**The surface energy and mean nearest-neighbour distance of films with (001) faces**

The following table contains the surface energy and mean nearest-neighbour distance of 11 films with (001) faces. These values were obtained by calculation with EAM, run in LAMMPS.

| crystal | crystal structure | film | surface energy (J/m²) | mean nearest-neighbour distance (Å) |
|---|---|---|---|---|
| Al2CoNi(001) | P2_1 | 13.7 Å | 2.630 | 2.39 |
| Fe(001) | bcc | 18.4 Å | 1.785 | 2.47 |
| Fe2Ni3(001) | Immm | 12.6 Å | 1.956 | 2.48 |
| Co(001) | fcc | 15.8 Å | 2.471 | 2.48 |
| TiCu(001) | P4/nmm | 11.8 Å | 1.806 | 2.60 |
| W3Mo4(001) | C2/m | 10.5 Å | 2.554 | 2.69 |
| TiMo(001) | P2_1/m | 20.2 Å | 1.678 | 2.70 |
| Ta2Mo(001) | Fmmm | 13.6 Å | 2.134 | 2.76 |
| Zr2Cu(001) | I4/mmm | 16.6 Å | 1.304 | 2.80 |
| Al3Ag(001) | P2/c | 12.1 Å | 0.954 | 2.81 |
| Al(001) | fcc | 22.1 Å | 1.002 | 2.84 |

Of the crystals in the table, Al(001) had the largest mean nearest-neighbour distance, at 2.84 Å, and Al2CoNi(001) the smallest, at 2.39 Å. On the whole, where the surface energy was higher, the mean nearest-neighbour distance was smaller. This tendency did not hold for W3Mo4(001) and Fe(001). Although W3Mo4(001) had the higher surface energy (2.554 J/m² against 1.785 J/m²), its mean nearest-neighbour distance of 2.69 Å was larger than the 2.47 Å of Fe(001).